Values of effective hole mass, effective electron mass and volume per atom in a set of crystals that contain lanthanum

We calculated the effective hole mass, effective electron mass and volume per atom of 8 crystals that contain lanthanum with PBEsol, using VASP 6.6.1, and list them in the following table.

```
crystal,structure,hole mass (mₑ),electron mass (mₑ),volume per atom (Å³)
Ba2LaTaO6,R-3,1.458,0.783,15.994
LaScO3,R32,1.429,0.904,14.106
LaY3Si6N8O6,Cm,1.394,0.704,11.961
LiLa2FeO6,R-3,1.191,1.094,10.980
LaTa2AgO7,P4/mmm,1.021,0.593,14.506
LaScO3,I4/mcm,0.768,0.800,12.961
KLaTe2,R-3m,0.464,0.527,37.682
LaInSe3,Pnma,0.347,0.340,25.848
```

In most cases, the larger the volume per atom, the smaller the effective electron mass. Compared with LaY3Si6N8O6, LaScO3 (R32) has a larger volume per atom (14.106 Å³ versus 11.961 Å³) and yet a larger effective electron mass (0.904 mₑ versus 0.704 mₑ). KLaTe2 has the largest volume per atom (37.682 Å³) and LiLa2FeO6 the smallest volume per atom (10.980 Å³).